Listed here are 15 films with (001) faces and their maximum atomic spin moment and density of states near the Fermi level, each value calculated by VASP with LDA. Before these runs, each structure was relaxed with PBE.

| crystal | crystal structure | film | max. spin moment of an atom (μB) | DOS within 0.2 eV of the Fermi level (states/eV per atom) |
|---|---|---|---|---|
| MnFeO2(001) | I4_1/amd | 8.9 Å | 4.1 | 0.7 |
| MnFe2CoNi2(001) | P2/m | 6.1 Å | 3.0 | 1.0 |
| FeNi(001) | – | 9 Å, Fe at the surface | 2.9 | 1.2 |
| Fe(001) | bcc | 8.5 Å | 2.9 | 1.5 |
| MnGe(001) | P2_13 | 9.5 Å | 2.8 | 0.8 |
| Fe5Ni7Ru2(001) | – | 9 Å, Ru at the surface | 2.6 | 1.5 |
| SrMnPbO4(001) | – | 12 Å, Pb at the surface | 2.6 | 0.2 |
| FeB(001) | Pnma | 4.0 Å | 2.2 | 0.5 |
| FeGe(001) | P2_13 | 4.7 Å | 2.0 | 0.8 |
| Co(001) | Fd-3m | 7.6 Å | 1.8 | 1.4 |
| Cr3Fe2B5(001) | – | 7 Å, Fe at the surface | 1.6 | 0.7 |
| Ni2Cu3Au(001) | – | 13 Å, Ni at the surface | 0.5 | 1.0 |
| Ti3Se2O4(001) | – | 9 Å, Se at the surface | 0.4 | 0.5 |
| Ti3Se2S(001) | – | 9 Å, S at the surface | 0.3 | 1.4 |
| Ti3Al2Cu(001) | P2/m | 20.4 Å | 0.0 | 1.2 |

Between maximum atomic spin moment and density of states near the Fermi level the table shows no evident link.